Films that contain germanium: surface energy, electron affinity, mean nearest-neighbour distance and ionisation energy

For 13 films that contain germanium, the surface energy, electron affinity, mean nearest-neighbour distance and ionisation energy were calculated with HSE06 in the unnamed code. The values are given below.

```
crystal,crystal structure,film,surface energy (J/m²),electron affinity (eV),mean nearest-neighbour distance (Å),ionisation energy (eV)
MgAg2GeTe4(100),I-42m,9.5 Å,0.53,4.8,2.6307,5.66
GeN2(001),Pa-3,11.7 Å,1.83,3.1,1.6148,5.50
In2GeTe(110),I-42d,6.8 Å,0.44,4.1,2.7097,4.95
GeO2(101),P4_12_12,4.1 Å,0.37,4.0,1.7561,9.55
CdGeN2(010),Pna2_1,3.4 Å,1.38,3.7,1.8512,6.17
Ca2Ge3O8(110),C2/m,15.4 Å,0.88,3.0,1.8870,7.87
K2Ge2Pb2O7(10-10),P-3,15.0 Å,0.60,1.8,1.9625,5.60
Ga2GeTe(110),I-42d,8.4 Å,0.55,3.8,2.5143,4.98
Cu2GeSe2S(100),Cmc2_1,11.5 Å,0.13,4.0,2.2943,5.48
CuGe2As3(010),Cc,11.9 Å,0.67,4.7,2.3672,4.74
ZnGeO3(100),Pnma,5.1 Å,0.92,4.2,1.8457,7.31
HfGeO4(101),I4_1/a,8.8 Å,1.65,2.2,1.8095,7.22
Zn2GeSnAs4(100),I-4,8.6 Å,0.87,4.6,2.4492,5.26
```

Of all entries, the mean nearest-neighbour distance is largest for In2GeTe(110), at 2.7097 Å, and smallest for GeN2(001), at 1.6148 Å. Where the ionisation energy is higher, the mean nearest-neighbour distance is mostly smaller. An exception is Ca2Ge3O8(110): its ionisation energy is higher than that of GeN2(001) (7.87 eV against 5.50 eV), yet its mean nearest-neighbour distance is larger (1.8870 Å against 1.6148 Å). The tendency is also not followed by MgAg2GeTe4(100) when compared with Cu2GeSe2S(100). Although a higher ionisation energy is recorded for MgAg2GeTe4(100) (5.66 eV, against 5.48 eV for Cu2GeSe2S(100)), its mean nearest-neighbour distance of 2.6307 Å is larger than that of Cu2GeSe2S(100), which is 2.2943 Å. Similar ionisation energy, different mean nearest-neighbour distance: MgAg2GeTe4(100) has 5.66 eV and 2.6307 Å, K2Ge2Pb2O7(10-10) has 5.60 eV and 1.9625 Å.